**Crystals that contain strontium: computed band gaps**

Below you find the band gaps for 11 crystals that contain strontium. The numbers are calculated values. We used SCAN in VASP. The geometry of each crystal was relaxed earlier, using PBEsol. Mean atomic mass comes straight from the chemical formula, not from the calculations.

```
crystal     structure  mean atomic mass (u)  band gap (eV)
SrTiAl2O6      P4/mmm                 28.54           0.53
SrCaNbFeO6      F-43m                 37.24           0.00
BaSrTi2O6       Fm-3m                 41.67           2.18
SrCaTaFeO6      F-43m                 46.05           0.82
SrCaSn2O6       I-42m                 46.11           2.65
BaSrRu2O6      P4/mmm                 52.31           0.00
Ba2SrSn3O9     P4/mmm                 57.49           1.62
Sr3Ir2O7       I4/mmm                 63.27           0.00
SrZrHfPbO6      F-43m                 66.05           3.41
SrPd2As2       P4/nmm                 90.06           0.00
SrAg2As2       P4/nmm                 90.64           0.00
```

The mean atomic mass and the band gap do not follow each other in any clear way in this set. A similar mean atomic mass does not mean a similar band gap. SrCaTaFeO6 and SrCaSn2O6 show this: 46.05 u and 46.11 u for the mean atomic mass, but 0.82 eV and 2.65 eV for the band gap.